Crystals that contain germanium, with calculated mean nearest-neighbour distance and maximum zone-centre phonon frequency without LO shift

Calculations with LDA in SIESTA gave the mean nearest-neighbour distance and maximum zone-centre phonon frequency without LO shift shown here. The table contains 6 crystals that contain germanium.

| crystal | structure | mean nearest-neighbour distance (Å) | max. phonon at Γ, no LO shift (cm⁻¹) |
|---|---|---|---|
| SiGe3 | Cmcm | 2.396 | 400.4 |
| GeSb2Te3Se | R3m | 2.917 | 188.1 |
| GeSn | C2/m | 2.732 | 167.8 |
| Ge2SnS3 | P4/mmm | 2.687 | 250.7 |
| SiGe | P-3m1 | 2.391 | 491.4 |
| GeSn | rock salt | 2.852 | 137.2 |

The highest maximum zone-centre phonon frequency without LO shift in the table belongs to SiGe, at 491.4 cm⁻¹. The lowest belongs to GeSn (rock salt), at 137.2 cm⁻¹. As a rule, a larger mean nearest-neighbour distance comes with a lower maximum zone-centre phonon frequency without LO shift. The trend is clear but not strict. GeSb2Te3Se and GeSn (C2/m) form an exception. The mean nearest-neighbour distance of GeSb2Te3Se is 2.917 Å, against 2.732 Å for GeSn (C2/m). The maximum zone-centre phonon frequency without LO shift of GeSb2Te3Se is 188.1 cm⁻¹, which is higher than the 167.8 cm⁻¹ of GeSn (C2/m).